Maximum atomic spin moment and gap between filled and empty levels of indium vacancies

For each of 6 indium vacancies the table gives maximum atomic spin moment and gap between filled and empty levels from PBEsol calculations run in SIESTA. Geometries come from an earlier relaxation with r2SCAN.

\begin{tabular}{lrrrr}
\hline
crystal & crystal structure & defect & max. spin moment of an atom (μB) & gap between filled and empty levels (eV) \\
\hline
Ga2In3Sb2As3 & R3m & In vacancy (next to 1 As and 3 Sb), cell of 29 atoms & 0.2 & 0.0 \\
In2O3 & Ia-3 & In vacancy (site 1 of 2), cell of 39 atoms & 0.3 & 0.0 \\
GaInS2 & – & In vacancy, sheet, cell of 35 atoms & 0.3 & 0.1 \\
AlIn2N3 & P3m1 & In vacancy (site 3 of 4), cell of 35 atoms & 0.7 & 0.1 \\
NbInO4 & P2/c & In vacancy, cell of 23 atoms & 1.1 & 0.2 \\
Sc2GaInO6 & R3 & In vacancy, cell of 39 atoms & 0.5 & 0.3 \\
\hline
\end{tabular}

- Sorting by gap between filled and empty levels roughly sorts by maximum atomic spin moment as well, with larger maximum atomic spin moments mostly among crystals of larger gap between filled and empty levels.
- An exception: the In vacancy in Sc2GaInO6 has a larger gap between filled and empty levels than the In vacancy in AlIn2N3 (0.3 eV against 0.1 eV), yet its maximum atomic spin moment is smaller (0.5 μB against 0.7 μB).
- The In vacancy in NbInO4 has the largest maximum atomic spin moment in the table (1.1 μB), and the In vacancy in Ga2In3Sb2As3 has the smallest maximum atomic spin moment (0.2 μB).
- Crystals that contain gallium (3 in the table) average 0.3 μB in maximum atomic spin moment, while the others average 0.7 μB.